The table below lists the Debye temperature, formation energy and Young's modulus of 15 crystals of space group C2/m, calculated with MACE-MPA-0 in MACE.

| crystal | elastic Debye temperature (K) | formation energy (eV/atom) | Young's modulus (GPa) |
|---|---|---|---|
| Cs2CuAuO2 | 113.2 | -1.0022 | 15.59 |
| KTl2Bi3S6 | 193.4 | -0.5639 | 50.37 |
| Ca4SeCI2 | 267.2 | -1.1647 | 56.05 |
| Li5TaS5 | 350.6 | -1.1767 | 61.25 |
| Al5Ni | 369.3 | -0.1265 | 72.76 |
| Co3Bi2P2 | 230.8 | -0.0817 | 75.54 |
| Hf2In2O7 | 272.3 | -2.6763 | 76.27 |
| Zn6GeO7 | 434.0 | -1.3079 | 140.49 |
| GdGa3O6 | 429.9 | -2.3537 | 142.04 |
| Fe3Ni2 | 402.1 | 0.0100 | 162.12 |
| TaNbP2 | 358.8 | -0.6206 | 167.34 |
| Y4AlN5 | 574.0 | -1.4652 | 238.20 |
| Mg2FeB6 | 925.6 | -0.1175 | 294.65 |
| CrW3Mo2N6 | 605.5 | -0.3137 | 490.39 |
| Hf5NbC6 | 589.0 | -0.9587 | 493.64 |

No consistent tendency in the formation energy can be read from the Young's modulus for this set of crystals. For Co3Bi2P2 the Young's modulus is 75.54 GPa, for Hf2In2O7 it is 76.27 GPa, practically the same. Their formation energy, however, is -0.0817 eV/atom and -2.6763 eV/atom respectively.